Calculated gap between filled and empty levels and maximum atomic spin moment of point defects in crystals that contain sulfur

Calculations with LDA in CP2K provide the gap between filled and empty levels and maximum atomic spin moment of 7 point defects in crystals that contain sulfur, which are set out in the table below. Before these calculations were carried out, the crystal structures had been relaxed with a different method, r2SCAN+D3(BJ).

| crystal | crystal structure | defect | gap between filled and empty levels (eV) | max. spin moment of an atom (μB) |
|---|---|---|---|---|
| SiS2 | Ibam | Sb-doped, cell of 36 atoms | 0.284 | 0.298 |
| As2S3 | P2_1/c | Sb-doped, cell of 40 atoms | 0.185 | 0.678 |
| Cu2SO4 | Fddd | S-on-Cu antisite, cell of 28 atoms | 0.172 | 0.339 |
| BiSI | Pnma | Te-doped, cell of 24 atoms | 0.140 | 0.749 |
| Sn4SeS7 | P3m1 | As-doped, cell of 36 atoms | 0.000 | 0.485 |
| MoSeS | P-3m1 | Se vacancy, cell of 23 atoms | 0.000 | 0.000 |
| TiSnSe2S2 | P3m1 | Se vacancy (next to 3 Ti), cell of 23 atoms | 0.000 | 0.667 |

Averaging the gap between filled and empty levels separately gives 0.000 eV for the 3 crystals that contain selenium and 0.195 eV for the rest of the table. The gap between filled and empty levels offers little guidance as to the maximum atomic spin moment here, since the two show no clear connection across the table.